# Computed onset of strong absorption and extinction coefficient at 589 nm in a set of crystals of three elements

The following values of onset of strong absorption and extinction coefficient at 589 nm were obtained by calculation for 13 crystals of three elements. All calculations used r2SCAN+rVV10 as implemented in VASP.

```
crystal          structure  onset of absorption above 10 per μm (eV)  extinction coefficient at 589 nm
Mn3MoO6                R-3                                       0.6                              0.58
PdGeTe3               C2/m                                       1.3                              2.53
Mn3WO6                 R-3                                       1.4                              1.08
B2PN                  Amm2                                       2.1                              0.48
PdGeS3                C2/m                                       2.2                              0.39
BiFeO3                P4mm                                       2.4                              0.07
Lu2Ge2O5             P-3m1                                       2.5                              0.36
ScFeO3                P4mm                                       2.6                              0.02
Ge3SnO6                 R3                                       3.7                              0.00
SiC2N4               Pn-3m                                       4.9                              0.00
KCdF3     cubic perovskite                                       6.0                              0.00
RbCdF3    cubic perovskite                                       6.1                              0.00
CsCdF3    cubic perovskite                                       6.3                              0.00
```

The onset of strong absorption ranges from 0.6 eV for Mn3MoO6 to 6.3 eV for CsCdF3. A higher onset of strong absorption mostly goes together with a lower extinction coefficient at 589 nm in this table.

Against the tendency, PdGeTe3 shows a higher onset of strong absorption than Mn3MoO6 (1.3 eV against 0.6 eV) together with a higher extinction coefficient at 589 nm (2.53 against 0.58). A mean onset of strong absorption of 6.1 eV is found for the 3 crystals that contain cadmium, and one of 2.4 eV for the others.